We calculated the densities of 14 crystals of two elements with PBEsol. The calculations were run in VASP 6.6.1, and the results are collected in the table below. The mean atomic mass is not a result of the calculations. It follows directly from the chemical formula.

```
crystal	density (g/cm³)	mean atomic mass (u)
TiAl3 (Cu3Au type)	3.5	32.20
Al3Cu (P4/mmm)	4.1	36.12
Si3Ge (R-3m)	3.2	39.22
SnO2 (fluorite)	7.6	50.24
La2O3 (P-3m1)	6.8	65.16
FeAs2 (Pnnm)	7.7	68.56
CdS (NiAs type)	6.0	72.23
PtS2 (P6_3/mmc)	8.1	86.40
In3As (Cu3Au type)	7.2	104.85
TaP (I4_1md)	11.4	105.96
BiO (R3m)	8.9	112.49
PdSb (rock salt)	9.3	114.09
AgAu (WC type)	15.0	152.42
Ta3Re (Fm-3m)	18.2	182.26
```

Broadly, the mean atomic mass follows the density: a higher density mostly goes with a higher mean atomic mass. Compare SnO2 with CdS: the density of SnO2 is higher (7.6 g/cm³ against 6.0 g/cm³), while its mean atomic mass is lower (50.24 u against 72.23 u). This runs against the tendency. CdS is less dense than SnO2 even though its atoms are heavier. The reason is that they take up more room, 20.11 Å³ per atom against 10.98 Å³, and density is the mean atomic mass divided by the volume per atom. Among these crystals the density is highest for Ta3Re and lowest for Si3Ge, with values of 18.2 g/cm³ and 3.2 g/cm³.